Formation energy, lattice parameter a and density of crystals of space group I-4 that contain nitrogen

Here we look at 7 crystals of space group I-4 that contain nitrogen. For each one, the table gives the formation energy, lattice parameter a and density, calculated with PET-OMAD-S+D3(BJ) using UPET.

| crystal | formation energy (eV/atom) | a (Å) | density (g/cm³) |
|---|---|---|---|
| LiAlSi2N4 | -1.398 | 4.32 | 3.203 |
| NaAlSi2N4 | -1.174 | 4.55 | 3.292 |
| AlCuSi2N4 | -1.114 | 4.31 | 4.361 |
| Si5GeN8 | -1.096 | 6.46 | 3.956 |
| AlAgSi2N4 | -0.968 | 4.45 | 4.957 |
| Mg2SiSnN4 | -0.935 | 4.68 | 4.353 |
| SiGe5N8 | -0.408 | 6.74 | 5.513 |

As a rule, crystals with a higher formation energy also have a larger lattice parameter a, though the rule does not hold in every case. AlCuSi2N4 does not follow this pattern. Its formation energy of -1.114 eV/atom is higher than the -1.398 eV/atom of LiAlSi2N4, yet its lattice parameter a, 4.31 Å, is smaller than that of LiAlSi2N4 (4.32 Å). If we pick out the 4 crystals that contain aluminium, their mean lattice parameter a comes to 4.41 Å. The others have a mean lattice parameter a of 5.96 Å. For AlCuSi2N4 the formation energy is -1.114 eV/atom, and for Si5GeN8 it is -1.096 eV/atom, which is very close. The lattice parameter a of the two is not close at all: 4.31 Å compared with 6.46 Å. Of all the crystals in the table, SiGe5N8 has the largest lattice parameter a, at 6.74 Å, and AlCuSi2N4 has the smallest lattice parameter a, at 4.31 Å.